This report covers 16 films that contain nitrogen. Their mean nearest-neighbour distance and surface energy were obtained from PET-MAD-S 1.6 calculations carried out in UPET 0.3.1 and are given in the following table.

| crystal | crystal structure | film | mean nearest-neighbour distance (Å) | surface energy (J/m²) |
|---|---|---|---|---|
| YN(110) | rock salt | 5.1 Å | 2.363 | 2.73 |
| YInN2(001) | I4_1/amd | 7.0 Å | 2.310 | 1.14 |
| Y2Sc2InN5(010) | Immm | 7.0 Å | 2.274 | 1.19 |
| YScN2(110) | P4/mmm | 7.0 Å | 2.269 | 1.15 |
| ZrN(001) | rock salt | 18.2 Å | 2.257 | 1.41 |
| Zr2CN(10-10) | P-3m1 | 5.6 Å | 2.231 | 2.51 |
| ZrMoN2(11-20) | P-6m2 | 9.0 Å | 2.112 | 1.73 |
| ZrTiN2(11-20) | P-6m2 | 6.1 Å | 2.059 | 2.55 |
| TaVN2(11-20) | P-6m2 | 7.2 Å | 2.034 | 3.35 |
| TaN(10-10) | P-62m | 15.1 Å | 2.029 | 3.46 |
| Li4NCl(11-20) | R-3m | 7.2 Å | 2.009 | 0.57 |
| HfNF(001) | P-1 | 5.3 Å | 2.006 | 1.34 |
| Nb3VC2N2(11-20) | P-6m2 | 3.6 Å | 1.995 | 1.89 |
| Mo2N(11-20) | R-3m | 4.3 Å | 1.952 | 3.00 |
| YWN3(001) | C2/c | 8.7 Å | 1.923 | 1.82 |
| Al2InN3(11-20) | P3m1 | 6.5 Å | 1.866 | 1.76 |

For these crystals, mean nearest-neighbour distance and surface energy appear to vary independently of each other. For Li4NCl(11-20) and Nb3VC2N2(11-20), the mean nearest-neighbour distances agree closely, at 2.009 Å and 1.995 Å, whereas the surface energies, 0.57 J/m² and 1.89 J/m², are clearly distinct. At the upper end of the range, YN(110) reaches a mean nearest-neighbour distance of 2.363 Å. At the lower end stands Al2InN3(11-20), with 1.866 Å.